### Computed density, bulk modulus and estimated Vickers hardness for a set of crystals of space group Imm2

For each of the 19 crystals of space group Imm2 below, the density, bulk modulus and estimated Vickers hardness were calculated with GFN1-xTB, using tblite 0.8.0.

\begin{tabular}{lrrr}
\hline
crystal & density (g/cm³) & bulk modulus (GPa) & estimated Vickers hardness (GPa) \\
\hline
Ga2InAs3 & 5.4 & 60.5 & 3.7 \\
SiGe2Sn3 & 5.2 & 65.3 & 3.1 \\
Ga5As4N & 5.2 & 61.2 & 4.9 \\
Ga5SbAs4 & 5.1 & 55.8 & 4.2 \\
In5AsP3N & 5.1 & 64.5 & 3.2 \\
SiGeSn2 & 5.0 & 65.1 & 3.3 \\
Ga2InAs2P & 5.0 & 64.7 & 4.4 \\
Si2Ge7Sn & 4.6 & 71.5 & 5.2 \\
AlIn4AsP4 & 4.5 & 66.3 & 3.5 \\
Si3GeSn2 & 4.3 & 73.0 & 3.7 \\
Ga3AsP2 & 4.2 & 64.9 & 5.3 \\
Al4GaAs5 & 4.1 & 64.6 & 4.3 \\
Si3Ge2Sn & 4.0 & 74.8 & 4.8 \\
B7As2P3N2 & 3.9 & 187.5 & 20.7 \\
Al2InAsP2 & 3.7 & 67.7 & 4.2 \\
Al2InP3 & 3.2 & 69.3 & 4.8 \\
Al7As2P3N2 & 3.0 & 73.0 & 4.8 \\
Al5AsP3N & 2.7 & 72.2 & 5.2 \\
Al5AsP4 & 2.6 & 69.3 & 5.5 \\
\hline
\end{tabular}

Of the crystals listed, Ga2InAs3 has the highest density (5.4 g/cm³) and Al5AsP4 the lowest (2.6 g/cm³). As a rule, though not always, a higher bulk modulus comes with a lower density. Compare Si3Ge2Sn and Al5AsP4: the bulk modulus is higher for Si3Ge2Sn (74.8 GPa as opposed to 69.3 GPa), yet the density of Si3Ge2Sn is higher, at 4.0 g/cm³ against 2.6 g/cm³. Splitting the table, the 7 crystals that contain aluminium give a mean density of 3.4 g/cm³, while the others give 4.8 g/cm³. Si2Ge7Sn and Al5AsP3N have almost the same bulk modulus (71.5 GPa and 72.2 GPa) but clearly different values of density (4.6 g/cm³ and 2.7 g/cm³).